This table covers bulk modulus and volume per atom for 20 crystals that contain bismuth. The numbers come from calculations. They were run in the unnamed plane-wave code with PBEsol.

| crystal | bulk modulus (GPa) | volume per atom (Å³) |
|---|---|---|
| CsBi2 (cubic Laves) | 31.30 | 37.27 |
| Ba3Na3BiP2 (P-6) | 31.94 | 30.28 |
| RbBi2 (cubic Laves) | 32.18 | 36.09 |
| NaBi2 (cubic Laves) | 35.66 | 33.51 |
| Ba2SrCaAg4Bi4 (C2/m) | 41.09 | 29.44 |
| Ba2Ag2BiAs (P-3m1) | 45.06 | 29.41 |
| InTlBi2 (Pmma) | 46.32 | 29.25 |
| AlGa3Bi2As2 (Cmm2) | 52.81 | 26.98 |
| Sc2BiSbS4 (C2) | 65.90 | 23.43 |
| Lu4Bi3P (Pm-3m) | 68.45 | 26.74 |
| ThBi2 (P4/nmm) | 71.93 | 30.97 |
| LaNiBi (half-Heusler) | 81.06 | 24.26 |
| MgBi2O6 (Pmn2_1) | 91.87 | 13.36 |
| YPtBi (half-Heusler) | 98.81 | 24.50 |
| CaBiAsO6 (P312) | 101.92 | 13.10 |
| LuPtBi (half-Heusler) | 103.60 | 23.74 |
| Bi2SeO6 (Ccce) | 114.14 | 13.80 |
| NbBiO4 (P2/c) | 135.93 | 13.05 |
| Ti3Nb3Bi2 (R32) | 142.97 | 18.34 |
| V2Fe2BiSb (P-4m2) | 167.25 | 16.16 |

The top value of the volume per atom belongs to CsBi2: 37.27 Å³. The bottom value belongs to NbBiO4: 13.05 Å³. The volume per atom and the bulk modulus tend to move in opposite directions. A larger volume per atom usually comes with a lower bulk modulus. An exception is ThBi2 compared with InTlBi2. Its volume per atom is larger: 30.97 Å³ versus 29.25 Å³. Its bulk modulus is higher: 71.93 GPa versus 46.32 GPa. The same kind of exception appears with Ti3Nb3Bi2 and CaBiAsO6. Ti3Nb3Bi2 has the larger volume per atom of the two. It has 18.34 Å³, and CaBiAsO6 has 13.10 Å³. The bulk modulus of Ti3Nb3Bi2 is nonetheless higher. Ti3Nb3Bi2 has 142.97 GPa, and CaBiAsO6 has 101.92 GPa.